**Films with (010) faces that contain arsenic: surface energy and mean nearest-neighbour distance**

The table lists surface energy and mean nearest-neighbour distance for 10 films with (010) faces that contain arsenic. All values were calculated with PET-OMAD-S in UPET.

| crystal | crystal structure | film | surface energy (J/m²) | mean nearest-neighbour distance (Å) |
|---|---|---|---|---|
| Ga4InSb2As3(010) | Cm | 4.2 Å | 0.47 | 2.4762 |
| LiAsSe2(010) | Cc | 13.5 Å | 0.22 | 2.4515 |
| In3AsP2(010) | Imm2 | 18.9 Å | 0.68 | 2.5507 |
| CuAsS(010) | Pnma | 7.5 Å | 0.46 | 2.2267 |
| Al3GaAs3P(010) | Cm | 8.0 Å | 0.79 | 2.3917 |
| Al3Ga2As2P3(010) | Cm | 7.8 Å | 0.85 | 2.3563 |
| Al3SbAs2(010) | Imm2 | 18.8 Å | 0.79 | 2.4861 |
| CuGe2As3(010) | Cc | 5.9 Å | 0.62 | 2.3641 |
| Ga3As2P(010) | Imm2 | 18.0 Å | 0.66 | 2.3829 |
| Ga5SbAs4(010) | Imm2 | 10.2 Å | 0.62 | 2.4653 |

Knowing the surface energy of a crystal here does not help predict its mean nearest-neighbour distance. The 3 crystals that contain aluminium have a mean surface energy of 0.81 J/m². The others average 0.53 J/m².